This page gives calculated lattice parameter a and band gap for 9 crystals of space group P-42m that contain phosphorus. The calculations were done in Quantum ESPRESSO at the PBEsol level.

| crystal | a (Å) | band gap (eV) |
|---|---|---|
| AlGa2BP4 | 5.238 | 1.04 |
| AlGa2InP4 | 5.545 | 1.37 |
| Al2GaInP4 | 5.568 | 1.46 |
| Zn2CdP2 | 5.751 | 0.00 |
| Ga4Sb2AsP | 5.819 | 0.00 |
| In4SbAsP2 | 6.080 | 0.00 |
| In4SbAs2P | 6.148 | 0.00 |
| Mg3Sb2As2P2 | 6.189 | 0.00 |
| In4Sb2AsP | 6.247 | 0.00 |

On the whole, the lattice parameter a and the band gap move in opposite directions: a larger lattice parameter a tends to come with a smaller band gap. Al2GaInP4 and AlGa2BP4 go the other way. Although the lattice parameter a of Al2GaInP4 (5.568 Å) is larger than that of AlGa2BP4 (5.238 Å), the band gap of Al2GaInP4 (1.46 eV) is larger than that of AlGa2BP4 (1.04 eV). Looking at the 3 crystals that contain aluminium, their lattice parameter a averages 5.450 Å. The other crystals average 6.039 Å. Not every crystal in this list is necessarily one that can be made, since calculations of this kind don't show that, and some exist only on paper.